Calculated band gap, ionisation energy and electron affinity of films that contain magnesium

This table gives the band gap, ionisation energy and electron affinity of 12 films that contain magnesium. All values were calculated with PBE using CP2K 2026.2. All calculations used structures that had previously been relaxed with PBEsol.

| crystal | crystal structure | film | band gap (eV) | ionisation energy (eV) | electron affinity (eV) |
|---|---|---|---|---|---|
| Mg2CdO3(010) | Immm | 6.7 Å | 1.9 | 4.98 | 3.1 |
| MgSiO3(100) | Pnma | 7.4 Å | 3.4 | 6.55 | 3.2 |
| Mg3Zn5Sn2O10(11-20) | – | 8 Å, Sn at the surface | 1.9 | 5.29 | 3.4 |
| Mg2SnO4(010) | Pbam | 4.9 Å | 2.8 | 6.20 | 3.4 |
| Mg2SnS3(010) | Immm | 8.2 Å | 1.1 | 4.58 | 3.4 |
| MgSnS2(001) | – | 10 Å, Sn at the surface | 0.7 | 4.29 | 3.6 |
| Mg3NiC4(010) | Immm | 8.6 Å | 0.3 | 4.07 | 3.7 |
| MgGeN2(11-20) | R-3m | 8.9 Å | 0.5 | 4.36 | 3.8 |
| MgAlInO4(11-20) | R3m | 6.6 Å | 2.0 | 5.99 | 4.0 |
| Mg3Zn2O5(100) | C2/m | 4.3 Å | 0.0 | 4.17 | 4.1 |
| Mg3Zn2HgO6(100) | C2 | 9.8 Å | 1.3 | 5.94 | 4.6 |
| Mg2Pt3O8(0001) | R-3m | 9.7 Å | 1.8 | 7.01 | 5.2 |

MgSiO3(100) has the largest band gap in the table, at 3.4 eV, while the smallest band gap, 0.0 eV, belongs to Mg3Zn2O5(100). As a rule, though with some exceptions, I find a higher ionisation energy for crystals whose band gap is larger. For MgAlInO4(11-20) and Mg2Pt3O8(0001), the trend is reversed: MgAlInO4(11-20) has the larger band gap of the two (2.0 eV and 1.8 eV), but the ionisation energy of MgAlInO4(11-20) (5.99 eV) is lower than that of Mg2Pt3O8(0001) (7.01 eV).